**Calculated Poisson's ratio, elastic constant C44, lattice parameter a and bulk modulus of crystals with the rock-salt structure**

The following table reports the Poisson's ratio, elastic constant C44, lattice parameter a and bulk modulus of 10 crystals with the rock-salt structure. All values were computed at the SevenNet-l3i5 level with SevenNet.

| crystal | Poisson's ratio | C44 (GPa) | a (Å) | bulk modulus (GPa) |
|---|---|---|---|---|
| ZnO | 0.3434 | 76 | 4.3380 | 172 |
| HfN | 0.3027 | 91 | 4.5371 | 259 |
| ZrN | 0.2846 | 96 | 4.6146 | 240 |
| InN | 0.2680 | 92 | 4.7107 | 154 |
| YN | 0.2220 | 112 | 4.9209 | 155 |
| NbP | 0.3837 | 7 | 5.0803 | 151 |
| YSe | 0.3651 | 7 | 5.7845 | 77 |
| LaS | 0.3414 | 14 | 5.8793 | 83 |
| LaSe | 0.3316 | 12 | 6.1045 | 75 |
| LaTe | 0.3824 | 2 | 6.4918 | 53 |

Crystals with a higher Poisson's ratio tend to have a lower elastic constant C44. One departure from the trend involves ZnO and LaSe: ZnO has the higher Poisson's ratio of the two (0.3434 versus 0.3316) but the higher elastic constant C44 (76 GPa versus 12 GPa).